The following values of mean nearest-neighbour distance and surface energy for 8 films that contain selenium are calculated, not measured. The calculations used PET-OMat-S as implemented in UPET.

```
crystal	crystal structure	film	mean nearest-neighbour distance (Å)	surface energy (J/m²)
NiSe(10-10)	NiAs type	15.8 Å	2.471	0.45
CoSe2(001)	Pa-3	5.8 Å	2.360	0.34
BiSb3Te5Se(010)	Cm	6.4 Å	2.836	0.26
Ga2NiSe4(101)	I-42m	9.8 Å	2.369	0.40
InCuSe2(11-20)	R3m	6.1 Å	2.453	0.30
Zn4SeS3(11-20)	P3m1	5.7 Å	2.314	0.38
CrCuSe2(11-20)	R3m	5.5 Å	2.393	0.48
Ca3SeS2(11-20)	P-6m2	8.0 Å	2.732	0.71
```

In this table there is no clear relation between the mean nearest-neighbour distance and the surface energy. The mean nearest-neighbour distance ranges from 2.314 Å for Zn4SeS3(11-20) to 2.836 Å for BiSb3Te5Se(010).